## On the formation energies of crystals that contain cobalt

We calculated the formation energies of 15 crystals that contain cobalt with PBE, running VASP 6.6.1, and the values are set out in the table below. Unlike the other columns, the mean atomic mass was not calculated but taken from the chemical formula.

| crystal | mean atomic mass (u) | formation energy (eV/atom) |
|---|---|---|
| Al4Co3 (C2/m) | 41 | -0.233 |
| TiCoRuSi6 (Imm2) | 42 | -0.402 |
| Al8CoCuRu2 (P4/mmm) | 45 | -0.399 |
| MgCoCu2 (P-42m) | 53 | 0.121 |
| Sc2Co2Ni (Cmce) | 53 | -0.315 |
| MnFe2Co (Imm2) | 56 | 0.046 |
| LaCo4C (P6/mmm) | 64 | -0.083 |
| Co2NiAg (I4/mmm) | 71 | 0.323 |
| HfFeCo3Ni3 (P4mm) | 73 | -0.186 |
| CoCu2Ag (Pmmm) | 73 | 0.222 |
| BaCo4As6 (C2/c) | 75 | -0.237 |
| Zr2Co3Pd3 (P6_3/mmc) | 85 | -0.415 |
| Hf6Ga16Co7 (Fm-3m) | 90 | -0.393 |
| FeCo5Pt6 (Cmmm) | 127 | -0.113 |
| ErCoPb (P6_3mc) | 144 | -0.188 |

Between the mean atomic mass and the formation energy, no clear relation could be made out for these crystals. Of all the crystals listed, Co2NiAg had the highest formation energy and Zr2Co3Pd3 the lowest.